# Crystals that contain nickel: density, density of states near the Fermi level and volume per atom

For 12 crystals that contain nickel, density, density of states near the Fermi level and volume per atom were calculated with PBE in VASP 6.6.1, and the table gives the results. The mean atomic mass column follows directly from each formula.

| crystal | density (g/cm³) | mean atomic mass (u) | DOS within 0.2 eV of the Fermi level (states/eV per atom) | volume per atom (Å³) |
|---|---|---|---|---|
| MnFeNi3Pt3 (P-4m2) | 13.643 | 109 | 0.65 | 13.27 |
| Ni2PdSn (Heusler) | 10.015 | 86 | 0.62 | 14.20 |
| Ga2Ni3Ag3 (Pmmm) | 9.269 | 80 | 0.44 | 14.31 |
| FeNi4 (C2/m) | 8.737 | 58 | 1.26 | 11.05 |
| FeNi3 (Pmmm) | 8.676 | 58 | 1.04 | 11.10 |
| Fe2CoNi (P2/m) | 8.343 | 57 | 0.95 | 11.41 |
| La2InNi2 (P4/mbm) | 7.419 | 102 | 0.70 | 22.83 |
| Al2NiRu (Heusler) | 6.921 | 53 | 0.41 | 12.82 |
| In2Ni3S2 (R-3m) | 6.708 | 67 | 0.49 | 16.62 |
| Al4NiAg3 (R3) | 6.475 | 61 | 0.31 | 15.72 |
| Ba2FeNiO6 (P4/mmm) | 6.408 | 49 | 0.71 | 12.57 |
| Sc2FeNiO6 (R3) | 4.643 | 30 | 0.42 | 10.74 |

Crystals with a higher density mostly have a higher mean atomic mass as well. The tendency fails for FeNi4 and La2InNi2: density 8.737 g/cm³ against 7.419 g/cm³, mean atomic mass 58 u against 102 u. The crystal with the higher density, FeNi4, has the lower mean atomic mass. La2InNi2 is less dense than FeNi4 despite heavier atoms. Its atoms take up more room, at 22.83 Å³ against 11.05 Å³ per atom, and that accounts for the difference.